Comparing crystals that contain lithium by volume per atom and band gap

Below are 12 crystals that contain lithium with their volume per atom and band gap, as calculated in VASP with PBE.

| crystal | structure | volume per atom (Å³) | band gap (eV) |
|---|---|---|---|
| LiMg2In2Ni3 | P-4m2 | 15.38 | 0.0 |
| Li2MnSn | Heusler | 16.61 | 0.0 |
| LiMo6S8 | R-3 | 18.36 | 0.0 |
| LiMgAg2 | P4/mmm | 17.47 | 0.0 |
| Na2LiSbO4 | P-6m2 | 13.47 | 0.0 |
| LiGaAsCl | I2_12_12_1 | 23.61 | 1.2 |
| Li6NiCl8 | Fm-3m | 18.02 | 1.3 |
| BaLiBiTeO6 | F-43m | 13.07 | 1.6 |
| RbLiNb2O6 | R32 | 12.71 | 1.7 |
| Li3NbTe4O12 | P1 | 14.65 | 3.0 |
| Li2AlGaO4 | C222_1 | 11.16 | 3.8 |
| Li8SnO6 | R-3 | 9.01 | 3.8 |

In terms of volume per atom, Li8SnO6 sits at the low end with 9.01 Å³ and LiGaAsCl at the high end with 23.61 Å³. There is a rough trend that the volume per atom is smaller where the band gap is larger.

Li6NiCl8 and Na2LiSbO4 go the other way. Although the band gap of Li6NiCl8 (1.3 eV) is larger than that of Na2LiSbO4 (0.0 eV), the volume per atom of Li6NiCl8 (18.02 Å³) is larger than that of Na2LiSbO4 (13.47 Å³). The mean volume per atom is 12.35 Å³ for the 6 crystals that contain oxygen and 18.24 Å³ for all other crystals in the table.